Using VASP 6.6.1 at the rSCAN level, we computed the band gaps of 8 crystals of 5 elements. The table collects these results. We did not relax the structures again, since they had already been relaxed with PBE. The mean atomic mass is included for comparison. It is taken from the formula and does not depend on the calculations.

<table>
<tr><th>crystal</th><th>structure</th><th>band gap (eV)</th><th>mean atomic mass (u)</th></tr>
<tr><td>Ga2In3SbAsP3</td><td>Pm</td><td>0.0</td><td>77.4</td></tr>
<tr><td>Fe2CoNiPt3Rh</td><td>Pmm2</td><td>0.0</td><td>114.7</td></tr>
<tr><td>Zr4Ti2NbMoSi8</td><td>Cm</td><td>0.0</td><td>54.6</td></tr>
<tr><td>Al2In2BiSbAs2</td><td>Pmm2</td><td>0.0</td><td>95.5</td></tr>
<tr><td>Zn3GeTeSe2S</td><td>Pm</td><td>1.0</td><td>73.3</td></tr>
<tr><td>ZrHfTi2N4O2</td><td>P1</td><td>2.0</td><td>45.3</td></tr>
<tr><td>ZrHfTiGeO8</td><td>I-4</td><td>3.5</td><td>43.2</td></tr>
<tr><td>SrZrHfSnO6</td><td>R3m</td><td>3.7</td><td>57.2</td></tr>
</table>

In most cases, the crystal with the larger band gap has the lower mean atomic mass. A counterexample is found in Zn3GeTeSe2S and Zr4Ti2NbMoSi8: 1.0 eV against 0.0 eV in band gap, so Zn3GeTeSe2S has the larger band gap, but 73.3 u against 54.6 u in mean atomic mass, so its mean atomic mass is higher. Among the crystals that contain hafnium, 3 in number, the band gap averages 3.1 eV. The other crystals average 0.2 eV.